On the density of states near the Fermi level, work function and surface energy of films with (100) faces

Calculations with PBEsol in VASP yield the density of states near the Fermi level, work function and surface energy of 11 films with (100) faces, which the table collects.

| crystal | crystal structure | film | DOS within 0.2 eV of the Fermi level (states/eV per atom) | work function (eV) | surface energy (J/m²) |
|---|---|---|---|---|---|
| TiW(100) | Cmmm | 6.3 Å | 1.7 | 3.88 | 3.00 |
| TiTa(100) | Cmmm | 9.7 Å | 1.5 | 3.57 | 2.23 |
| VPd3(100) | I4/mmm | 3.8 Å | 1.2 | 4.98 | 2.09 |
| ZrAg(100) | P4/nmm | 8.6 Å | 0.9 | 3.52 | 1.83 |
| W3Mo2(100) | C2/m | 7.0 Å | 0.9 | 4.23 | 3.74 |
| AlPb(100) | C2/m | 10.6 Å | 0.6 | 3.95 | 0.55 |
| W2MoSi6(100) | C2/m | 7.8 Å | 0.5 | 4.51 | 2.70 |
| Ga3Ir(100) | P4_2/mnm | 13.0 Å | 0.4 | 4.78 | 1.61 |
| CuAgPdSn(100) | Pmn2_1 | 9.0 Å | 0.4 | 4.64 | 1.01 |
| BiAs(100) | C2/m | 7.2 Å | 0.2 | 4.40 | 0.28 |
| Si3GeC2(100) | I-4m2 | 9.8 Å | 0.1 | 4.48 | 1.17 |

Crystals with a higher surface energy tend to have a higher density of states near the Fermi level as well, though not without exception. W3Mo2(100) and TiTa(100) depart from this pattern. The surface energy is higher for W3Mo2(100) (3.74 J/m²) than for TiTa(100) (2.23 J/m²), yet the density of states near the Fermi level of W3Mo2(100), at 0.9 states/eV per atom, is lower than the 1.5 states/eV per atom found for TiTa(100). Likewise, W2MoSi6(100) has the higher surface energy when compared with ZrAg(100) (2.70 J/m² against 1.83 J/m²), but the density of states near the Fermi level of W2MoSi6(100), 0.5 states/eV per atom, is lower than that of ZrAg(100), 0.9 states/eV per atom. The highest surface energy in the table belongs to W3Mo2(100), the lowest surface energy to BiAs(100). Taking the 3 crystals that contain tungsten as a group, their mean surface energy is 3.15 J/m², against 1.35 J/m² for all others.